### Calculated formation energy and maximum zone-centre phonon frequency without LO shift of crystals of space group Cmmm

The following data cover 12 crystals of space group Cmmm. Their formation energy and maximum zone-centre phonon frequency without LO shift were calculated with SevenNet-0, using SevenNet 0.13.0. Unlike the other values, the mean atomic mass is fixed by the formula and was not calculated.

```json
[
  {"crystal": "NbAl3O7", "formation energy (eV/atom)": -2.32, "mean atomic mass (u)": 26.0, "max. phonon at Γ, no LO shift (cm⁻¹)": 1009.73},
  {"crystal": "Li3TaNb2O9", "formation energy (eV/atom)": -2.45, "mean atomic mass (u)": 35.4, "max. phonon at Γ, no LO shift (cm⁻¹)": 930.34},
  {"crystal": "TaAlS4", "formation energy (eV/atom)": -0.88, "mean atomic mass (u)": 56.0, "max. phonon at Γ, no LO shift (cm⁻¹)": 403.35},
  {"crystal": "Mg3ZnSe4", "formation energy (eV/atom)": -1.01, "mean atomic mass (u)": 56.8, "max. phonon at Γ, no LO shift (cm⁻¹)": 292.43},
  {"crystal": "FeCoNi6", "formation energy (eV/atom)": 0.00, "mean atomic mass (u)": 58.4, "max. phonon at Γ, no LO shift (cm⁻¹)": 297.41},
  {"crystal": "ZrRu2Pb3O9", "formation energy (eV/atom)": -1.44, "mean atomic mass (u)": 70.6, "max. phonon at Γ, no LO shift (cm⁻¹)": 725.31},
  {"crystal": "Mn2Co3Pt", "formation energy (eV/atom)": -0.01, "mean atomic mass (u)": 80.3, "max. phonon at Γ, no LO shift (cm⁻¹)": 247.36},
  {"crystal": "Al4NiIr2Ru", "formation energy (eV/atom)": -0.86, "mean atomic mass (u)": 81.5, "max. phonon at Γ, no LO shift (cm⁻¹)": 387.85},
  {"crystal": "Co3Cu2Pt", "formation energy (eV/atom)": 0.16, "mean atomic mass (u)": 83.2, "max. phonon at Γ, no LO shift (cm⁻¹)": 226.80},
  {"crystal": "YRu2ReSi2", "formation energy (eV/atom)": -0.57, "mean atomic mass (u)": 88.9, "max. phonon at Γ, no LO shift (cm⁻¹)": 357.13},
  {"crystal": "Pb2Br2O", "formation energy (eV/atom)": -0.94, "mean atomic mass (u)": 118.0, "max. phonon at Γ, no LO shift (cm⁻¹)": 316.19},
  {"crystal": "TiPt2", "formation energy (eV/atom)": -0.91, "mean atomic mass (u)": 146.0, "max. phonon at Γ, no LO shift (cm⁻¹)": 228.85}
]
```

The values of formation energy span the interval between Li3TaNb2O9, with -2.45 eV/atom, and Co3Cu2Pt, with 0.16 eV/atom. The maximum zone-centre phonon frequencies without LO shift and formation energies broadly run in opposite directions: crystals with a higher maximum zone-centre phonon frequency without LO shift mostly show a lower formation energy. Al4NiIr2Ru is an exception: its maximum zone-centre phonon frequency without LO shift is higher than that of Mg3ZnSe4 (387.85 cm⁻¹ against 292.43 cm⁻¹), yet its formation energy is higher (-0.86 eV/atom against -1.01 eV/atom). Co3Cu2Pt and TiPt2 have nearly the same maximum zone-centre phonon frequency without LO shift (226.80 cm⁻¹ and 228.85 cm⁻¹) but clearly different formation energies (0.16 eV/atom and -0.91 eV/atom). Of the crystals listed, 3 contain cobalt. Their mean formation energy is 0.05 eV/atom, compared with -1.26 eV/atom for the others. These results say nothing about whether each crystal can be synthesised, and some of the structures exist only in theory.